**On the elastic constant C12, minimum optical phonon frequency and volume per atom of crystals of four elements**

For 7 crystals of four elements, the elastic constant C12, minimum optical phonon frequency and volume per atom were computed with UPET 0.3.1 using PET-OMat-S. The values are collected in the table below. The mean atomic mass is not a calculated result. It follows directly from the chemical formula.

| crystal | mean atomic mass (u) | C12 (GPa) | min. optical phonon at Γ (cm⁻¹) | volume per atom (Å³) |
|---|---|---|---|---|
| Zn2CdHgS4 (P-42m) | 71.5 | 48.8 | 42.1 | 23.2 |
| LaTi2BiO6 (P4/mmm) | 54.0 | 123.8 | 45.0 | 12.6 |
| Zr4AlInC2 (P-6m2) | 66.3 | 66.9 | 58.6 | 18.0 |
| ZrHf4NbN6 (P3m1) | 81.8 | 156.9 | 69.5 | 11.6 |
| HfTi4CN4 (R3m) | 43.8 | 142.2 | 98.8 | 10.2 |
| TaVSiC (R3m) | 68.0 | 128.4 | 137.5 | 12.9 |
| InBPN (R3m) | 42.7 | 59.9 | 137.6 | 14.1 |

Broadly speaking, volume per atom and elastic constant C12 move in opposite directions: the crystals whose volume per atom is larger mostly show a lower elastic constant C12. A comparison of Zr4AlInC2 with InBPN runs the other way. With 18.0 Å³ against 14.1 Å³, the volume per atom of Zr4AlInC2 is larger, while its elastic constant C12, 66.9 GPa against 59.9 GPa, is higher. At the upper end of the elastic constant C12 values stands ZrHf4NbN6 with 156.9 GPa. The lower end is held by Zn2CdHgS4, with 48.8 GPa.

Calculations of this kind do not show whether all of these crystals can be made. Some of them exist only on paper.